Electron affinity, minimum direct gap and ionisation energy for films that contain indium

We calculated the electron affinity, minimum direct gap and ionisation energy of 10 films that contain indium at the LAK level with VASP. The values are listed in the table below. The crystal structures had previously been relaxed with r2SCAN.

```
crystal            crystal structure    film  electron affinity (eV)  minimum direct gap (eV)  ionisation energy (eV)
NaInSe2(11-20)                  R-3m   6.0 Å                   3.442                      1.6                    4.99
AlInSbP(11-20)                  P3m1   4.2 Å                   3.534                      2.2                    5.58
GaInP2(11-20)                   P3m1   4.0 Å                   3.665                      2.4                    5.94
AlIn2Sb3(11-20)                 P3m1   9.1 Å                   3.725                      1.4                    4.85
Al2Ga3InSb6(010)                  Cm  13.1 Å                   3.842                      1.1                    4.78
Al2GaIn2P5(11-20)                R3m   8.0 Å                   3.887                      2.2                    5.86
Al3GaInP5(11-20)                 R3m   7.8 Å                   3.980                      2.1                    5.95
In2O3(0001)                     R-3c   4.9 Å                   4.059                      1.7                    5.75
InAs(110)                zinc blende  17.2 Å                   4.178                      1.0                    5.17
In3SbAsP(100)                   Imm2   6.5 Å                   4.375                      0.9                    4.88
```

GaInP2(11-20) shows the largest minimum direct gap of all entries, 2.4 eV. At the other end of the range lies In3SbAsP(100), with 0.9 eV. On the whole, the ionisation energy tends to be higher where the minimum direct gap is larger. AlIn2Sb3(11-20) and InAs(110) provide a counterexample. The minimum direct gap of AlIn2Sb3(11-20) is larger (1.4 eV against 1.0 eV), but the ionisation energy of AlIn2Sb3(11-20) is lower (4.85 eV against 5.17 eV). Of the crystals listed, 5 contain phosphorus. Their minimum direct gap averages 2.0 eV, whereas the remaining crystals average 1.4 eV.